Computed formation energy and density of states near the Fermi level of selected crystals of space group Imma

Using VASP with PBEsol, the formation energy and density of states near the Fermi level of 12 crystals of space group Imma were calculated, and they are listed in the following table. The mean atomic mass is taken from the formula, so it is not an output of the calculations.

| crystal | formation energy (eV/atom) | mean atomic mass (u) | DOS within 0.2 eV of the Fermi level (states/eV per atom) |
|---|---|---|---|
| MnCoNiPt | -0.09 | 91.9 | 1.264 |
| TaVRe | -0.27 | 139.4 | 0.889 |
| LaGa2 | -0.67 | 92.8 | 0.601 |
| LaVO3 | -3.04 | 47.6 | 0.557 |
| FePtB2 | -0.16 | 68.1 | 0.544 |
| LuVO3 | -2.92 | 54.8 | 0.534 |
| TaAlCu | -0.27 | 90.5 | 0.523 |
| FePdB2 | -0.19 | 46.0 | 0.500 |
| FeNiB2 | -0.39 | 34.0 | 0.426 |
| LiAuIr | 0.00 | 132.0 | 0.415 |
| MgCuAg | -0.10 | 65.2 | 0.390 |
| SrAg2 | -0.27 | 101.1 | 0.354 |

- The density of states near the Fermi level of MnCoNiPt, 1.264 states/eV per atom, is the highest value in the table, and that of SrAg2, 0.354 states/eV per atom, is the lowest.
- The density of states near the Fermi level does not follow the formation energy in any clear way for these crystals.
- Each step down the group in the series FeNiB2 0.426 states/eV per atom, FePdB2 0.500 states/eV per atom, FePtB2 0.544 states/eV per atom leads to a higher density of states near the Fermi level.